The following table brings together 16 cobalt vacancies, with maximum shift of a host atom, density of states near the Fermi level, maximum atomic spin moment and defect formation energy for each, as calculated with PBEsol in the unnamed program.

\begin{tabular}{lrrrrrr}
\hline
crystal & crystal structure & defect & max. shift of a host atom (Å) & DOS within 0.4 eV of the Fermi level (states/eV per atom) & max. spin moment of an atom (μB) & defect formation energy (eV) \\
\hline
Co3Ir & P-6m2 & Co vacancy (next to 12 Co), cell of 35 atoms & 0.043 & 1.20 & 1.764 & 2.36 \\
FeCo2Ni & P3m1 & Co vacancy (next to 9 Co and 3 Fe), cell of 35 atoms & 0.045 & 1.10 & 2.354 & 2.11 \\
CoRh & WC type & Co vacancy, +2\% biaxial strain in the (0001) plane, cell of 35 atoms & 0.064 & 1.29 & 1.963 & 1.85 \\
Fe6Co3Ni2Pd & Cmmm & Co vacancy (next to 8 Fe, 3 Ni and 1 Pd), cell of 23 atoms & 0.069 & 1.04 & 2.681 & 1.90 \\
CoS2 & Pa-3 & Co vacancy, cell of 23 atoms & 0.070 & 0.54 & 0.503 & 1.31 \\
Th2Co17 & R-3m & Co vacancy (site 3 of 4), cell of 37 atoms & 0.092 & 1.23 & 1.627 & 1.71 \\
Al2CoAg & P4/mmm & Co vacancy, cell of 31 atoms & 0.092 & 0.36 & 0.470 & 0.95 \\
Mn2Fe2Co & I4mm & Co vacancy, cell of 24 atoms & 0.100 & 1.20 & 2.549 & 1.99 \\
CoNi2RuGe4 & Pm & Co vacancy (site 2 of 2), cell of 31 atoms & 0.104 & 0.42 & 0.003 & 1.12 \\
YMnCo & Imma & Co vacancy, cell of 35 atoms & 0.107 & 1.11 & 2.321 & 2.35 \\
Fe4Co3Pd & Im-3m & Co vacancy, cell of 31 atoms & 0.115 & 0.89 & 2.850 & 1.70 \\
Fe2CoNiB2 & Fmm2 & Co vacancy, cell of 35 atoms & 0.124 & 0.91 & 1.754 & 1.69 \\
TaCo4Ir & F-43m & Co vacancy, cell of 23 atoms & 0.129 & 1.28 & 1.417 & 1.18 \\
CoRuSi2 & P2\_1 & Co vacancy, cell of 31 atoms & 0.146 & 0.53 & 0.587 & 1.23 \\
CrCo3Si4 & R3 & Co vacancy, cell of 31 atoms & 0.153 & 0.75 & 0.702 & 1.54 \\
CrCoS2Br2 & – & Co vacancy, sheet, cell of 35 atoms & 0.344 & 0.39 & 2.498 & 1.89 \\
\hline
\end{tabular}

There is a general trend linking the two properties. Crystals whose defect formation energy is higher mostly have a maximum atomic spin moment that is larger too. The trend does not always hold. The Co vacancy in Co3Ir has a higher defect formation energy than the Co vacancy in Fe4Co3Pd (2.36 eV against 1.70 eV), yet its maximum atomic spin moment is smaller: 1.764 μB compared with 2.850 μB. Although the Co vacancy in Th2Co17 and the Co vacancy in Fe4Co3Pd share almost the same defect formation energy, namely 1.71 eV and 1.70 eV, they differ markedly in maximum atomic spin moment, with 1.627 μB and 2.850 μB. Each defect is neutral, and its energy is given for atoms traded with the pure elements.